I calculated the density of states near the Fermi level and Fermi velocity of 8 crystals of the Cu3Au type with revPBE in FLEUR MaX-R8.1, and the table below lists the results. Before these calculations I relaxed the structures with PBE. Unlike the other columns, the mean atomic mass needs no calculation, since the formula fixes it.

\begin{tabular}{lrrr}
\hline
crystal & DOS within 0.2 eV of the Fermi level (states/eV per atom) & mean Fermi velocity (×10⁵ m/s) & mean atomic mass (u) \\
\hline
TaIr3 & 0.36 & 6.06 & 189.40 \\
ZrIr3 & 0.70 & 5.03 & 166.97 \\
HfIr3 & 0.72 & 4.81 & 188.79 \\
CrIr3 & 0.73 & 5.48 & 157.16 \\
Fe3Pt & 1.09 & 2.91 & 90.65 \\
Fe3Pd & 1.13 & 2.79 & 68.49 \\
FeIr3 & 1.19 & 3.04 & 158.13 \\
Ni3Pt & 1.59 & 2.57 & 92.79 \\
\hline
\end{tabular}

As a rule, a higher density of states near the Fermi level goes with a lower Fermi velocity in this table. Compare CrIr3 with ZrIr3: the first has the higher density of states near the Fermi level (0.73 states/eV per atom against 0.70 states/eV per atom) and still the higher Fermi velocity (5.48 ×10⁵ m/s against 5.03 ×10⁵ m/s). TaIr3 has the highest Fermi velocity in the table, 6.06 ×10⁵ m/s, and Ni3Pt the lowest, 2.57 ×10⁵ m/s.